## Table of effective hole mass and effective electron mass for crystals that contain hafnium

Using VASP 6.6.1 and r2SCAN, we calculated the effective hole mass and effective electron mass for 11 crystals that contain hafnium, and the table shows the results. Before these calculations, the structures had been relaxed with PBEsol. The average atomic mass comes from the chemical formula rather than from the calculations.

| crystal | structure | mean atomic mass (u) | hole mass (mₑ) | electron mass (mₑ) |
|---|---|---|---|---|
| ZrHfTiGeO8 | Pm | 43.18 | 1.8 | 1.00 |
| ZrHfPb2O6 | P4mm | 78.01 | 0.6 | 0.33 |
| Cs2MgHfBr6 | P-3m1 | 94.80 | 1.1 | 1.13 |
| HfSiSn2O8 | I-4 | 47.67 | 3.0 | 0.35 |
| ZrHf2Si4SnO16 | P-4m2 | 38.97 | 2.3 | 0.63 |
| HfSiC2 | P3m1 | 57.65 | 0.9 | 0.64 |
| ZrHf2TiO8 | Pm | 52.01 | 2.8 | 1.41 |
| HfSnPb2O6 | Pmm2 | 80.76 | 0.7 | 0.35 |
| CaHf2PbO6 | P4/mmm | 70.03 | 0.5 | 0.63 |
| Ba3Hf2SnO9 | P4/mmm | 68.78 | 1.3 | 0.46 |
| ZrHfGe2O8 | I-4m2 | 45.25 | 2.4 | 0.52 |

A larger effective hole mass mostly comes with a lower mean atomic mass. Compare Cs2MgHfBr6 with CaHf2PbO6. Cs2MgHfBr6 has a larger effective hole mass, 1.1 mₑ against 0.5 mₑ, and still its mean atomic mass, at 94.80 u, is higher than that of CaHf2PbO6, at 70.03 u. A further case involves HfSiSn2O8 and ZrHf2Si4SnO16: although HfSiSn2O8 has the larger effective hole mass, 3.0 mₑ to the 2.3 mₑ of ZrHf2Si4SnO16, the mean atomic mass of HfSiSn2O8 is higher, 47.67 u against 38.97 u. HfSiSn2O8 has the largest effective hole mass in the table, at 3.0 mₑ, and CaHf2PbO6 the smallest, at 0.5 mₑ. The 3 crystals that contain lead have a mean effective hole mass of 0.6 mₑ, compared with 1.9 mₑ for the rest.